Minimum optical phonon frequency and transverse speed of sound of crystals of space group Pm

Using MACE-MPA-0 in MACE, we calculated the minimum optical phonon frequency and transverse speed of sound of 15 crystals of space group Pm, and the results are listed below.

| crystal | min. optical phonon at Γ (cm⁻¹) | transverse speed of sound (km/s) |
|---|---|---|
| Fe3CoB4 | 176.5 | 4.677 |
| TiNbWN3 | 107.0 | 3.832 |
| YAl3O6 | 88.3 | 3.674 |
| NdFe3B4 | 115.3 | 3.519 |
| Mg3Zn4CdS8 | 42.5 | 2.636 |
| PtIr3Si3Ge | 60.5 | 2.633 |
| Nb3Pt4WSi4 | 70.1 | 2.576 |
| YGaIn2N4 | 73.4 | 2.503 |
| Hf2TiTaO8 | 65.1 | 2.479 |
| AlGa2SbAs2 | 47.5 | 2.451 |
| Cu3AgRh2 | 70.4 | 2.343 |
| Ni2PtRuGe4 | 76.3 | 2.292 |
| ZrPt7Si8 | 31.5 | 2.144 |
| Mg3Zn4CdTe8 | 27.6 | 1.848 |
| Cu2Ag10Sn3Sb | 32.2 | 1.308 |

- Of all entries, Fe3CoB4 has the highest minimum optical phonon frequency at 176.5 cm⁻¹, and Mg3Zn4CdTe8 has the lowest minimum optical phonon frequency at 27.6 cm⁻¹.
- Crystals with a higher transverse speed of sound tend to have a higher minimum optical phonon frequency as well, though there are exceptions.
- Counterexample: Mg3Zn4CdS8, transverse speed of sound 2.636 km/s, minimum optical phonon frequency 42.5 cm⁻¹, against Ni2PtRuGe4, transverse speed of sound 2.292 km/s, minimum optical phonon frequency 76.3 cm⁻¹. The transverse speed of sound is higher for Mg3Zn4CdS8, the minimum optical phonon frequency lower.

Whether every one of these crystals can be synthesised is not something these calculations answer, and a few are purely hypothetical.